Calculated densities of crystals of two elements

For this exercise I calculated the densities of 11 crystals of two elements with RPBE, running VASP, and collected the results in the table below. The mean atomic mass in the table is not a result of the calculations. It follows from the formula alone.

| crystal | structure | density (g/cm³) | mean atomic mass (u) |
|---|---|---|---|
| Li2Se | antifluorite | 2.7 | 31 |
| Al2Cu | antifluorite | 3.9 | 39 |
| CuO | zinc blende | 5.5 | 40 |
| CuO | rock salt | 6.7 | 40 |
| YSi2 | P6/mmm | 4.1 | 48 |
| NaI | rock salt | 3.3 | 75 |
| WSi2 | P6_222 | 9.6 | 80 |
| WC | WC type | 15.2 | 98 |
| BeAu | rock salt | 11.7 | 103 |
| GaBi | rock salt | 8.3 | 139 |
| PdPt | R-3m | 15.9 | 151 |

No crystal in the table has a density above that of PdPt (15.9 g/cm³) or below that of Li2Se (2.7 g/cm³). As a rule, where the density is higher, the mean atomic mass is higher too. Compare CuO (zinc blende) with NaI: with density values of 5.5 g/cm³ and 3.3 g/cm³, the density of CuO (zinc blende) is higher. Its mean atomic mass, however, is lower, at 40 u against 75 u. NaI is less dense than CuO (zinc blende) even though its atoms are heavier. The reason is that they take up more room: 37.76 Å³ per atom against 12.06 Å³. Since density is the mean atomic mass divided by the volume per atom, this explains it fully.